We calculate the density of states near the Fermi level, volume per atom and density of 9 crystals of three elements with optB86b-vdW, using VASP, and collect the results in the table below. We take the mean atomic mass from the formula, so it does not depend on the calculations.

| crystal | structure | DOS within 0.2 eV of the Fermi level (states/eV per atom) | volume per atom (Å³) | mean atomic mass (u) | density (g/cm³) |
|---|---|---|---|---|---|
| YHF | half-Heusler | 0.413 | 12.990 | 36.30 | 4.64 |
| InNi4Ge3 | Im-3m | 0.513 | 13.559 | 70.94 | 8.69 |
| ZrHfSi2 | P2_1/m | 0.238 | 17.278 | 81.47 | 7.83 |
| CoCuSn8 | C222 | 0.501 | 23.134 | 107.22 | 7.70 |
| Hf5NbC3 | P31m | 0.807 | 15.785 | 113.49 | 11.94 |
| GaHgTe2 | I4/mcm | 0.513 | 28.124 | 131.38 | 7.76 |
| HfWTe4 | P3m1 | 0.338 | 27.535 | 145.46 | 8.77 |
| YZrPt4 | F-43m | 0.624 | 18.021 | 160.08 | 14.75 |
| MnFePt6 | P4/mmm | 0.886 | 14.788 | 160.16 | 17.98 |

MnFePt6 has the highest density of states near the Fermi level in the table (0.886 states/eV per atom), and ZrHfSi2 has the lowest density of states near the Fermi level (0.238 states/eV per atom). Crystals with a higher density tend to have a higher density of states near the Fermi level as well, although the trend is not strict. The tendency does not hold for HfWTe4 and GaHgTe2. With a density of 8.77 g/cm³, HfWTe4 exceeds GaHgTe2 (7.76 g/cm³) in this respect, but its density of states near the Fermi level of 0.338 states/eV per atom is lower than that of GaHgTe2, which is 0.513 states/eV per atom. Another exception involves ZrHfSi2 and YHF. The density of ZrHfSi2 is higher, at 7.83 g/cm³ compared with 4.64 g/cm³, but its density of states near the Fermi level of 0.238 states/eV per atom is lower than the 0.413 states/eV per atom of YHF. ZrHfSi2 and GaHgTe2 have nearly the same density (7.83 g/cm³ and 7.76 g/cm³), but their density of states near the Fermi level differs clearly (0.238 states/eV per atom against 0.513 states/eV per atom).